### Table of substitution energy and maximum gap near the Fermi level for point defects in crystals that contain oxygen

Here we look at 8 point defects in crystals that contain oxygen. Their substitution energy and maximum gap near the Fermi level were calculated in Quantum ESPRESSO 7.5 with PBE, and the table below shows the results.

```
crystal	crystal structure	defect	substitution energy (eV)	max. gap near the Fermi level (eV)
MgSiO3	R32	Sn-doped, cell of 40 atoms	3.375	3.903
Cd2SeSO8	Pm	Ag-doped, cell of 24 atoms	2.960	1.579
SiGeO4	P2_1/c	Cr-doped, cell of 48 atoms	-0.633	1.093
MgZnO2	Pm	Ga-doped, cell of 24 atoms	1.013	1.780
Si3GeO8	C2	Ga-doped, cell of 24 atoms	5.729	4.312
Ba3Zr2HfO9	P4/mmm	Pb-doped, cell of 30 atoms	4.064	3.410
Sr2HfTiO6	I4/m	N-doped, cell of 30 atoms	5.348	1.967
SiO2	P4_2/mnm	Ag-doped, cell of 24 atoms	10.463	3.353
```

The maximum gap near the Fermi level is largest for Ga-doped Si3GeO8, at 4.312 eV, and smallest for Cr-doped SiGeO4, at 1.093 eV. There is a general tendency in the table for the substitution energy to increase as the maximum gap near the Fermi level increases. Not every pair follows the trend. Compare Sn-doped MgSiO3 and N-doped Sr2HfTiO6: the maximum gap near the Fermi level is 3.903 eV for Sn-doped MgSiO3 and 1.967 eV for N-doped Sr2HfTiO6, while the substitution energy is 3.375 eV and 5.348 eV, so here the substitution energy is lower for the crystal whose maximum gap near the Fermi level is larger.

We treat every defect as neutral and compute its energy for atoms exchanged with the pure elements.